Each of the 6 single layers in the table was calculated with SevenNet-l3i5 in SevenNet 0.13.0, and the columns give the resulting mean nearest-neighbour distance and in-plane Young's modulus.

\begin{tabular}{lrr}
\hline
crystal & mean nearest-neighbour distance (Å) & in-plane Young's modulus (N/m) \\
\hline
ZrTe2 & 2.925 & 31.87 \\
TiTe2 & 2.780 & 33.02 \\
ZrSe2 & 2.716 & 50.17 \\
SnS2 & 2.595 & 55.41 \\
HfS2 & 2.552 & 68.30 \\
VS2 & 2.355 & 64.90 \\
\hline
\end{tabular}

- The mean nearest-neighbour distance ranges from 2.355 Å for VS2 to 2.925 Å for ZrTe2.
- In this table, the mean nearest-neighbour distance tends to fall as the in-plane Young's modulus rises.
- Against this tendency, HfS2 combines a higher in-plane Young's modulus than VS2 (68.30 N/m against 64.90 N/m) with a mean nearest-neighbour distance that is larger (2.552 Å against 2.355 Å).